## Calculated electron affinity, ionisation energy and band gap of films that contain oxygen

Below you will find 9 films that contain oxygen, together with their electron affinity, ionisation energy and band gap. These numbers were calculated using CP2K and PBEsol. Before these calculations, the crystal structures were relaxed with a different method, HSE06.

```
crystal          crystal structure    film  electron affinity (eV)  ionisation energy (eV)  band gap (eV)
Ca2Ge3O8(110)                 C2/m  15.4 Å                     3.8                   6.862           3.03
Ba2Sn3O8(110)                 C2/m  17.1 Å                     3.0                   4.887           1.89
TeO2(100)               P2_12_12_1  10.7 Å                     3.8                   6.550           2.72
Sr3SiO(100)                   Pnma  10.6 Å                     1.4                   1.698           0.27
NbGaO4(001)                   P2/c   7.4 Å                     4.2                   6.797           2.59
Ba2Cu2O3(100)                 C2/m  12.9 Å                     1.7                   3.399           1.67
Sc6TeO12(10-11)                R-3  11.8 Å                     3.2                   6.212           2.97
SrZnO2(010)                   Pnma   6.6 Å                     3.3                   5.039           1.77
Mg2V2O7(110)                  C2/m   5.0 Å                     4.7                   7.608           2.86
```

The ionisation energy ranges from 1.698 eV for Sr3SiO(100) up to 7.608 eV for Mg2V2O7(110). The ionisation energy and the electron affinity tend to rise together in this table, although not without exception. Not every pair follows this. The electron affinity of Ca2Ge3O8(110) (3.8 eV) is smaller than that of NbGaO4(001) (4.2 eV), even though Ca2Ge3O8(110) has a higher ionisation energy, 6.862 eV against 6.797 eV.